For 9 crystals of space group P4/mmm that contain oxygen, the density and volume per atom were determined by calculation. The method was r2SCAN and the code was the unnamed code. These calculations give no indication of whether each crystal can be synthesised, and some of them have so far been proposed only on paper.

| crystal | density (g/cm³) | volume per atom (Å³) |
|---|---|---|
| La2YTi3O9 | 6.068 | 11.937 |
| La2TiRuO6 | 7.053 | 12.308 |
| SrCaHf2O6 | 6.995 | 13.785 |
| BaTiS2O | 4.576 | 19.256 |
| BaNaZr2O6 | 4.992 | 14.595 |
| SrCaTi2O6 | 4.542 | 11.679 |
| SrCaZr2O6 | 4.788 | 14.084 |
| TiAg2MoO6 | 6.494 | 11.648 |
| BaNb2PbO6 | 7.662 | 13.574 |

No clear relationship between the volume per atom and the density emerges from this table. Density is obtained as the mean atomic mass over the volume per atom. Expressing these in u and Å³ respectively, a factor of 1.6605 converts the quotient to g/cm³. For SrCaTi2O6 and TiAg2MoO6, the volume per atom differs only slightly (11.679 Å³ versus 11.648 Å³), while the density differs clearly (4.542 g/cm³ versus 6.494 g/cm³). No steady trend in the volume per atom is found for SrCaTi2O6 11.679 Å³, SrCaZr2O6 14.084 Å³, SrCaHf2O6 13.785 Å³, whose members differ by one element from the same group.